# Computed values of change in volume per atom and distance to the site's neighbours for silver-doped crystals

This entry records calculated change in volume per atom and distance to the site's neighbours for 8 silver-doped crystals. All values were obtained with EAM as implemented in LAMMPS 22 Jul 2025.

```
crystal  crystal structure                      defect  change in volume (%)  mean distance to neighbours (Å)
Al                     fcc  Ag-doped, cell of 27 atoms                   0.1                           2.8700
TaPd3               I4/mmm  Ag-doped, cell of 36 atoms                   0.3                           2.8414
Mo                     bcc  Ag-doped, cell of 32 atoms                   0.5                           2.7452
FePd3           Cu3Au type  Ag-doped, cell of 32 atoms                   0.5                           2.7312
CuPt                  R-3m  Ag-doped, cell of 32 atoms                   0.6                           2.6553
Cu                     fcc  Ag-doped, cell of 27 atoms                   2.0                           2.6075
Ni                     fcc  Ag-doped, cell of 27 atoms                   2.4                           2.5526
FeCo             CsCl type  Ag-doped, cell of 32 atoms                   1.5                           2.5450
```

The change in volume per atom ranges from 0.1 % for Ag-doped Al to 2.4 % for Ag-doped Ni. The distance to the site's neighbours and the change in volume per atom tend to move in opposite directions: where the distance to the site's neighbours is larger, the change in volume per atom is mostly smaller. Comparing Ag-doped Cu with Ag-doped FeCo gives a counterexample. The distance to the site's neighbours is larger for Ag-doped Cu (2.6075 Å against 2.5450 Å), while the change in volume per atom is larger (2.0 % against 1.5 %).